Calculations with PBE, run in the unnamed code, supply the elastic constant C44, density and minimum direct gap of the 7 crystals that contain arsenic in the table. The mean atomic mass does not come from the calculations but follows directly from the formula.

| crystal | structure | C44 (GPa) | mean atomic mass (u) | density (g/cm³) | minimum direct gap (eV) |
|---|---|---|---|---|---|
| CsBa2AsBr2 | P-6m2 | 9 | 107 | 4.218 | 1.060 |
| K6BiAs | P4/mmm | 12 | 65 | 2.833 | 0.269 |
| K4ZnSbAs | R3m | 3 | 60 | 2.440 | 0.805 |
| AlAs | wurtzite | 32 | 51 | 3.602 | 1.696 |
| Al3As2P | P3m1 | 37 | 44 | 3.207 | 2.029 |
| CaLiAs | P-62m | 42 | 41 | 3.203 | 1.261 |
| Li2TaAsO6 | R-3 | 134 | 37 | 6.157 | 3.118 |

Crystals with a higher mean atomic mass tend to have a lower elastic constant C44. One exception involves CsBa2AsBr2 and K4ZnSbAs. Although CsBa2AsBr2 has the higher mean atomic mass, with 107 u against 60 u, its elastic constant C44 of 9 GPa is higher than that of K4ZnSbAs, 3 GPa.